## Point defects in crystals that contain rhodium and their calculated outward shift of the neighbours and maximum shift of a host atom

The table below lists the outward shift of the neighbours and maximum shift of a host atom of 11 point defects in crystals that contain rhodium, calculated with SevenNet-0 in SevenNet.

| crystal | crystal structure | defect | mean outward shift of neighbours (Å) | max. shift of a host atom (Å) |
|---|---|---|---|---|
| ZnCdRh4O8 | F-43m | O vacancy (next to 1 Cd and 3 Rh), cell of 27 atoms | -0.18 | 0.537 |
| Al2Rh | P4/mmm | Al vacancy, cell of 23 atoms | -0.10 | 0.286 |
| Al3NiRh2 | P-3m1 | Rh vacancy, cell of 35 atoms | -0.08 | 0.109 |
| RhRu | R-3m | Ru vacancy, cell of 31 atoms | -0.05 | 0.073 |
| Al4CuRh | I422 | Rh vacancy, cell of 23 atoms | -0.05 | 0.220 |
| Al5Rh2 | P6_3/mmc | Al vacancy (next to 4 Al and 3 Rh), cell of 27 atoms | -0.04 | 0.140 |
| Ga2Rh5As | Pbam | Rh vacancy (next to 2 As, 4 Ga and 8 Rh), cell of 31 atoms | -0.02 | 0.212 |
| RhRu3 | P-6m2 | Rh-on-Ru antisite (next to 12 Ru), cell of 36 atoms | -0.01 | 0.065 |
| NaRhO2 | R-3m | Na vacancy, cell of 27 atoms | 0.06 | 0.067 |
| CuRh2Se4 | spinel | Se vacancy, cell of 27 atoms | 0.26 | 0.486 |
| CuRh2S4 | spinel | S vacancy, cell of 27 atoms | 0.27 | 0.535 |

The maximum shift of a host atom ranges from 0.065 Å for the Rh-on-Ru antisite in RhRu3 to 0.537 Å for the O vacancy in ZnCdRh4O8. A comparison of the maximum shift of a host atom with the outward shift of the neighbours reveals no clear trend for the crystals listed. For the O vacancy in ZnCdRh4O8 and the S vacancy in CuRh2S4, the maximum shift of a host atom is almost equal (0.537 Å and 0.535 Å), but the outward shift of the neighbours is -0.18 Å and 0.27 Å, respectively.